**Volume per atom, net spin moment per atom and band gap on the k-point mesh for crystals that contain oxygen, as calculated**

For 10 crystals that contain oxygen, the table gives the volume per atom, net spin moment per atom and band gap on the k-point mesh. These are calculated values, obtained with PBE+U in VASP. Zero stands for any gap under 0.1 eV. Note the difference in origin: the mean atomic mass follows from the formula, while the other values were calculated.

| crystal | structure | volume per atom (Å³) | net moment per atom (μB) | mean atomic mass (u) | gap on the k-point mesh (eV) |
|---|---|---|---|---|---|
| Cs2Rb2Mn2O5 | C2/c | 22.57 | 0.727 | 57.0 | 0.16 |
| La4Fe3O10 | I4/mmm | 13.12 | 0.264 | 52.0 | 0.00 |
| BaGdMn4O7 | Cmc2_1 | 15.45 | 0.492 | 48.2 | 0.00 |
| Mn2Si4Pb3O14 | P321 | 13.14 | 0.348 | 46.4 | 0.63 |
| BaFe2O4 | Cm | 16.13 | 0.000 | 44.7 | 3.18 |
| Mn3CrAg2O8 | R-3m | 12.03 | 0.929 | 40.0 | 0.00 |
| NaCrSnO4 | Imma | 12.84 | 0.000 | 36.8 | 2.35 |
| Ti3FeAgO8 | Cm | 11.58 | 0.000 | 33.5 | 1.89 |
| Ti4Mn2O9F2 | C2/m | 12.48 | 0.000 | 28.4 | 2.40 |
| V2SiO5 | Cmc2_1 | 11.03 | 0.000 | 26.2 | 2.38 |

As a rule of thumb, a larger band gap on the k-point mesh goes with a smaller net spin moment per atom in this table, with some exceptions. One exception: Cs2Rb2Mn2O5 has a larger band gap on the k-point mesh than La4Fe3O10 (0.16 eV against 0.00 eV), while its net spin moment per atom is larger (0.727 μB against 0.264 μB).